## Table of outward shift of the neighbours, defect formation energy and maximum shift of a host atom for point defects in crystals that contain tellurium

This table covers 8 point defects in crystals that contain tellurium. For each crystal it gives the outward shift of the neighbours, defect formation energy and maximum shift of a host atom. The values come from calculations with PET-OMat-S, run in UPET.

| crystal | crystal structure | defect | mean outward shift of neighbours (Å) | defect formation energy (eV) | max. shift of a host atom (Å) |
|---|---|---|---|---|---|
| ZnCdTe2 | R3m | Te vacancy (next to 1 Cd and 3 Zn), cell of 27 atoms | 0.01 | 2.47 | 1.6 |
| ZnTe | I-4m2 | Zn-on-Te antisite, −1% biaxial strain in the (001) plane, cell of 32 atoms | -0.27 | 4.08 | 0.8 |
| Tl5Te3 | I4/mcm | Tl vacancy (6-fold site), cell of 31 atoms | 0.18 | 1.22 | 0.4 |
| GeBi2Te4 | – | Bi-on-Te antisite (next to 3 Ge), sheet, cell of 28 atoms | 0.03 | 0.91 | 0.2 |
| SbTeCl | – | Te-on-Cl antisite, sheet, cell of 36 atoms | -0.06 | 1.57 | 0.2 |
| Cd2TeSe | R3m | Se-on-Te antisite, −1.2% biaxial strain in the (0001) plane, cell of 28 atoms | -0.13 | -0.41 | 0.1 |
| AlCuTe2 | R-3m | Al-on-Te antisite, cell of 28 atoms | 0.01 | 1.49 | 0.1 |
| In3Te4 | Fd-3m | Te-on-In antisite (6-fold site), cell of 28 atoms | 0.05 | 1.81 | 0.1 |

Among these crystals, the outward shift of the neighbours is largest for the Tl vacancy in Tl5Te3 (0.18 Å). It is smallest for the Zn-on-Te antisite in ZnTe (-0.27 Å). In this table, the defect formation energy and the outward shift of the neighbours show no clear relation. Every defect is neutral. The pure elements serve as the source and sink of the exchanged atoms.